Comparing effective electron mass, band gap and lattice parameter a among crystals of space group Fmm2

Using VASP 6.6.1 with r2SCAN+D3(BJ), the effective electron mass, band gap and lattice parameter a were calculated for 7 crystals of space group Fmm2, and the results are gathered in the table. Note on the columns: the mean atomic mass is derived from the formula, not from the calculations.

| crystal | mean atomic mass (u) | electron mass (mₑ) | band gap (eV) | a (Å) |
|---|---|---|---|---|
| ScB6N7 | 15 | 0.70 | 2.09 | 6.127 |
| AlB6N7 | 14 | 0.51 | 3.72 | 6.466 |
| InB6N7 | 20 | 0.50 | 3.40 | 6.448 |
| Al2B2P3N | 23 | 0.36 | 0.35 | 6.582 |
| Al2B2PN3 | 19 | 0.32 | 1.04 | 5.982 |
| AlB7P8 | 22 | 0.30 | 0.78 | 6.586 |
| AlB7As8 | 44 | 0.30 | 0.67 | 6.914 |

On average, the effective electron mass comes to 0.33 mₑ for the 3 crystals that contain phosphorus and to 0.50 mₑ for the others. Looking down the table, the crystals with a larger effective electron mass mostly show a lower mean atomic mass. Not every crystal follows this pattern. Compare ScB6N7 and AlB6N7, whose effective electron mass values are 0.70 mₑ and 0.51 mₑ, respectively. Although the effective electron mass of ScB6N7 is larger, its mean atomic mass (15 u) is higher than that of AlB6N7 (14 u).